**Worked example: mean nearest-neighbour distance and density of crystals that contain sulfur**

For 12 crystals that contain sulfur, the mean nearest-neighbour distance and density are given in the following table. The values were obtained from calculations with PET-OMat-S in UPET. The mean atomic mass is not calculated in the same way as the other columns. It is obtained from the formula alone.

| crystal | structure | mean atomic mass (u) | mean nearest-neighbour distance (Å) | density (g/cm³) |
|---|---|---|---|---|
| Pb5Te2S3 | I-4m2 | 138.7 | 2.962 | 5.62 |
| Sn2SeS | Imma | 87.1 | 2.958 | 5.48 |
| EuS | rock salt | 92.0 | 2.935 | 6.04 |
| Hg4TeSe2S | Pm | 140.0 | 2.674 | 7.42 |
| Hg2SeS | Pmn2_1 | 128.1 | 2.623 | 7.36 |
| CaMgCdS3 | P-62m | 45.5 | 2.585 | 3.27 |
| ZnCd4TeS4 | I-4m2 | 77.1 | 2.554 | 4.80 |
| Ca2NbAlS6 | R3 | 39.2 | 2.461 | 2.74 |
| Zn4TeSeS2 | P1 | 66.5 | 2.416 | 4.75 |
| Li2GePbS4 | I-42m | 52.7 | 2.396 | 4.10 |
| Zn5SeS4 | I-4m2 | 53.4 | 2.375 | 4.25 |
| Zn6SeS5 | P-4m2 | 52.6 | 2.373 | 4.21 |

A higher density mostly goes with a higher mean atomic mass in this table, but not in every case. An exception to this tendency is formed by EuS and Pb5Te2S3. The density of EuS is higher (6.04 g/cm³ against 5.62 g/cm³), yet its mean atomic mass (92.0 u) is lower than that of Pb5Te2S3 (138.7 u). In Pb5Te2S3 the atoms are heavier than in EuS, yet the density is lower. This is because the volume per atom of Pb5Te2S3, 40.993 Å³, is greater than that of EuS, 25.287 Å³. The highest density in the table is found for Hg4TeSe2S (7.42 g/cm³), and the lowest density for Ca2NbAlS6 (2.74 g/cm³).